The table below lists substitution energy and change in volume per atom for 8 selenium-doped crystals that contain sulfur, all calculated with r2SCAN in the unnamed code.

| crystal | crystal structure | defect | substitution energy (eV) | change in volume (%) |
|---|---|---|---|---|
| CuInS2 | I-42d | Se-doped, cell of 32 atoms | 2.5 | 3.1 |
| Cu2ZnSnS4 | I-42m | Se-doped, cell of 32 atoms | 3.7 | 2.3 |
| CuAsS | Pnma | Se-doped, cell of 24 atoms | 0.3 | 1.3 |
| V5S4 | I4/m | Se-doped, cell of 27 atoms | 0.8 | 1.1 |
| Zr2S | CdI2 type | Se-doped, cell of 27 atoms | 1.0 | 1.0 |
| ZnS | zinc blende | Se-doped, cell of 32 atoms | 0.4 | 1.0 |
| PbS | rock salt | Se-doped, cell of 32 atoms | 0.1 | 0.7 |
| Ga2TeS2 | I4_1md | Se-doped, cell of 30 atoms | -0.4 | -0.8 |

The substitution energy and the change in volume per atom tend to go up together: where the substitution energy is higher, the change in volume per atom is mostly larger as well. The tendency does not hold for Se-doped Zr2S and Se-doped CuAsS. The substitution energy is 1.0 eV for Se-doped Zr2S and 0.3 eV for Se-doped CuAsS, while the change in volume per atom is 1.0 % and 1.3 % respectively, so the change in volume per atom of Se-doped Zr2S is smaller.

The defects are neutral, and their energies are for atoms exchanged with the pure elements.